Crystals of four elements, with computed Debye temperature, formation energy and Poisson's ratio

For 13 crystals of four elements, the Debye temperature, formation energy and Poisson's ratio were calculated with PET-MAD-S 1.6, using UPET, and the results are collected in the following table.

```
crystal             elastic Debye temperature (K)  formation energy (eV/atom)  Poisson's ratio
TaNbW2Si8 (P-1)                             577.6                       −0.36             0.15
Hf3Ti2MoN6 (P-62m)                          638.6                       −1.68             0.19
ZrTi2VSi8 (Amm2)                            632.4                       −0.49             0.20
Y4Sc3InN8 (P2/m)                            638.3                       −1.79             0.21
Y3Sc2InN6 (P3m1)                            616.3                       −1.70             0.22
LaYB4C4 (P4/m)                              656.3                       −0.56             0.24
Nb4AlSiN2 (P-6m2)                           536.8                       −0.81             0.28
Cd2Si2Sb3P (C2)                             249.8                       −0.04             0.29
In4BiSbP2 (Cm)                              206.1                       −0.19             0.31
Ge2Pb2TeSe3 (Cm)                            133.3                       −0.37             0.31
Y3ScGa2N6 (Cm)                              410.3                       −1.37             0.35
HfTiV4H8 (I-4)                              457.4                       −0.28             0.36
InCu3Ag2Sn2 (Pm)                            188.3                        0.10             0.39
```

- Crystals with a higher Debye temperature are generally found to have a lower Poisson's ratio, although the trend is not followed in every case.
- If LaYB4C4 is compared with TaNbW2Si8, the tendency is seen to be reversed. The Debye temperature of LaYB4C4 (656.3 K) is higher than that of TaNbW2Si8 (577.6 K), whereas its Poisson's ratio (0.24) is higher than that of TaNbW2Si8 (0.15).
- A second departure from the trend is seen for HfTiV4H8 and In4BiSbP2. Here the higher Debye temperature is held by HfTiV4H8, at 457.4 K as opposed to 206.1 K, whereas its Poisson's ratio of 0.36 is higher than the value of 0.31 calculated for In4BiSbP2.
- The highest Poisson's ratio in the table is found for InCu3Ag2Sn2, at 0.39, and the lowest Poisson's ratio for TaNbW2Si8, at 0.15.

The calculations do not decide whether all the crystals can be made, and some of them have not been made at all.